Density, mean nearest-neighbour distance and formation energy were calculated for 15 crystals of three elements with PET-MAD-S 1.6 in UPET 0.3.1 and are collected below. Note on mean atomic mass: derived from the formula only.

| crystal | density (g/cm³) | mean atomic mass (u) | mean nearest-neighbour distance (Å) | formation energy (eV/atom) |
|---|---|---|---|---|
| SnPbSb2 (P-6m2) | 6.457 | 142.4 | 2.9994 | 0.17 |
| Li6MgBr8 (Fm-3m) | 3.557 | 47.0 | 2.7081 | −1.84 |
| K2TiCl6 (Fm-3m) | 2.378 | 37.6 | 2.5951 | −2.10 |
| Li2Zn5Pt5 (Cmm2) | 10.928 | 109.7 | 2.5508 | −0.45 |
| ZrRuSi (P2_1/m) | 7.610 | 73.5 | 2.5406 | −0.94 |
| Ir7Si2Ge2 (P3m1) | 15.468 | 140.6 | 2.4459 | −0.15 |
| ZrRuC (P-62m) | 8.948 | 68.1 | 2.3786 | −0.41 |
| CaBe2P2 (P-3m1) | 2.481 | 24.0 | 2.3494 | −0.87 |
| Hf2CN (C2/m) | 13.160 | 95.7 | 2.2794 | −1.59 |
| Ta2NbC3 (P-3m1) | 12.153 | 81.8 | 2.2282 | −0.72 |
| TaNb4N5 (Amm2) | 9.470 | 62.3 | 2.2256 | −1.37 |
| Zr2VN3 (P-6m2) | 6.863 | 45.9 | 2.2220 | −1.37 |
| Nb6C2N (P312) | 7.874 | 66.2 | 2.1752 | −0.75 |
| ScAlN2 (I4_1/amd) | 4.198 | 25.0 | 2.0263 | −1.75 |
| NbGaN2 (P3m1) | 6.441 | 47.7 | 1.9726 | −0.65 |

Of all entries, SnPbSb2 has the highest formation energy and K2TiCl6 the lowest (0.17 eV/atom and −2.10 eV/atom). In most rows a higher mean atomic mass goes with a higher formation energy. Counterexample: mean atomic mass of Hf2CN is higher than that of NbGaN2 (95.7 u, 47.7 u), yet the formation energy of Hf2CN is lower (−1.59 eV/atom, −0.65 eV/atom). Li6MgBr8 and NbGaN2 match closely in mean atomic mass (47.0 u vs 47.7 u) while differing in formation energy (−1.84 eV/atom vs −0.65 eV/atom).